Net spin moment per atom, density and mean nearest-neighbour distance of crystals of space group R3m

Listed below are 7 crystals of space group R3m with their net spin moment per atom, density and mean nearest-neighbour distance, as computed with LDA in the unnamed code.

| crystal | net moment per atom (μB) | density (g/cm³) | mean nearest-neighbour distance (Å) |
|---|---|---|---|
| LaMnCoGe | 0.6 | 7.554 | 2.456 |
| La4Mn7CoGe4 | 0.2 | 7.380 | 2.409 |
| ScCuAsCl | 0.0 | 4.293 | 2.409 |
| Co7W3Mo3 | 0.1 | 13.289 | 2.428 |
| MnZnTe2 | 1.2 | 5.613 | 2.615 |
| La4Mn3Co5Ge4 | 0.4 | 7.706 | 2.414 |
| ZnFeTe2 | 0.8 | 6.157 | 2.525 |

- In general, the mean nearest-neighbour distance is larger where the net spin moment per atom is larger.
- Although La4Mn7CoGe4 has a larger net spin moment per atom than Co7W3Mo3 (0.2 μB and 0.1 μB), its mean nearest-neighbour distance of 2.409 Å is smaller than the 2.428 Å of Co7W3Mo3.
- The largest and smallest values of the net spin moment per atom are those of MnZnTe2 (1.2 μB) and ScCuAsCl (0.0 μB).